For 17 films with (10-10) faces, the work function, density of states near the Fermi level and surface energy were computed at the PBEsol level with VASP. The table gives the results.

```
crystal            crystal structure    film  work function (eV)  DOS within 0.2 eV of the Fermi level (states/eV per atom)  surface energy (J/m²)
ReB2(10-10)                 P6_3/mmc   7.5 Å               4.954                                                       0.31                   3.54
TiNbAl2Ru4(10-10)               R-3m   3.7 Å               4.319                                                       0.98                   2.98
ZrNbC2(10-10)                   R-3m   3.7 Å               3.204                                                       0.32                   2.97
TiGaNi(10-10)                  P-62m  17.4 Å               4.316                                                       0.78                   2.42
MoN(10-10)                  P6_3/mmc   9.8 Å               4.844                                                       0.51                   2.26
Ti(10-10)                        hcp  15.1 Å               3.966                                                       1.43                   2.22
AlIr2Si2(10-10)                P-3m1   7.1 Å               4.851                                                       0.35                   2.04
Hf(10-10)                        hcp  16.4 Å               3.987                                                       1.05                   2.03
Si2C(10-10)                    P-3m1   8.3 Å               4.869                                                       0.26                   1.39
LiCdCu2(10-10)              P6_3/mmc  11.0 Å               4.165                                                       0.33                   1.32
BaTl2(10-10)                P6_3/mmc   9.1 Å               3.932                                                       1.06                   0.83
PtPb(10-10)                NiAs type  14.9 Å               4.116                                                       0.56                   0.79
Al3Cu(10-10)                   P-3m1   9.7 Å               4.105                                                       0.32                   0.77
NiTe(10-10)                NiAs type  10.3 Å               4.676                                                       0.58                   0.62
Ag2F(10-10)                CdI2 type   5.1 Å               6.041                                                       0.20                   0.59
NaLi6Sc(10-10)                  R-3m   7.2 Å               2.780                                                       0.87                   0.47
Sr(10-10)                        hcp   3.6 Å               2.650                                                       1.60                   0.43
```

In most pairs of crystals, the one with the larger work function has the lower density of states near the Fermi level. TiNbAl2Ru4(10-10) and ZrNbC2(10-10) go against this tendency. TiNbAl2Ru4(10-10) has the larger work function (4.319 eV against 3.204 eV), yet its density of states near the Fermi level, 0.98 states/eV per atom, is higher than that of ZrNbC2(10-10), 0.32 states/eV per atom. No crystal in the table exceeds the work function of Ag2F(10-10), and none falls below that of Sr(10-10).